The following values of maximum gap near the Fermi level and change in volume per atom were obtained by calculation for 14 point defects in crystals that contain hydrogen. All calculations used PBEsol as implemented in Quantum ESPRESSO.

| crystal | crystal structure | defect | max. gap near the Fermi level (eV) | change in volume (%) |
|---|---|---|---|---|
| K9Te3H2F | P-3m1 | Sb-doped, cell of 30 atoms | 2.33 | 0.67 |
| RbH | rock salt | Ba-doped, cell of 54 atoms | 2.54 | −0.18 |
| NaHF2 | R-3m | Ca-doped, cell of 32 atoms | 6.45 | 5.31 |
| RbNaH2O2 | Pm | N-doped, cell of 36 atoms | 0.91 | 0.26 |
| LiAlH4 | Cmm2 | 12.5% O, +0.75% biaxial strain in the (110) plane | 2.31 | −6.09 |
| Y2HSe2I | Pmm2 | Br-doped, cell of 24 atoms | 0.22 | 0.07 |
| GaHO2 | Pnma | 25% Pb | 1.84 | 12.18 |
| Li2H2SeO5 | P2_1 | 12.5% Hg | 1.90 | 2.22 |
| CsHSO4 | P2_1/c | N-doped, cell of 28 atoms | 4.44 | 1.53 |
| BaSrLi2H6 | P4/mmm | 16.7% O | 1.87 | 1.22 |
| NaH3SO5 | Cc | 5% N | 3.42 | 0.53 |
| SrHF | I-4m2 | S-doped, +0.75% biaxial strain in the (001) plane, cell of 24 atoms | 3.48 | 3.98 |
| Na2PtH6 | Fm-3m | Li-doped, cell of 36 atoms | 3.27 | −2.98 |
| LiH2N | I-4 | Cd-doped, cell of 32 atoms | 2.43 | 18.30 |

The maximum gap near the Fermi level ranges from 0.22 eV for Br-doped Y2HSe2I to 6.45 eV for Ca-doped NaHF2. In this table the change in volume per atom and the maximum gap near the Fermi level show no clear relation. For the 3 entries that contain fluorine, the mean maximum gap near the Fermi level comes to 4.09 eV. The rest of the table averages 2.29 eV.